Calculations with PBEsol+D3 in GPAW supplied the minimum direct gap and electron affinity shown for the 9 films with (010) faces in this table. Atomic positions and cells were taken from a prior relaxation with PBE.

```
crystal	crystal structure	film	minimum direct gap (eV)	electron affinity (eV)
Zn3CdHg2Se6(010)	Cm	12.7 Å	0.87	4.7
Ga2Te3(010)	Cc	19.3 Å	0.91	4.4
SnSiO4(010)	Cmmm	6.5 Å	1.57	6.0
CaMgC4(010)	Cm	7.4 Å	2.77	3.3
GaIn2AsP2(010)	Imm2	8.3 Å	0.92	4.1
AlGa3As2P2(010)	Cm	6.0 Å	0.49	4.9
GaIn4As5(010)	Imm2	10.8 Å	0.60	4.2
Sb4Te3Se3(010)	C2/m	6.2 Å	0.20	4.5
LiBC5(010)	Amm2	11.5 Å	1.13	4.8
```

The largest electron affinity in the set belongs to SnSiO4(010) (6.0 eV), and the smallest belongs to CaMgC4(010) (3.3 eV). Across these crystals, knowing the minimum direct gap says little about the electron affinity.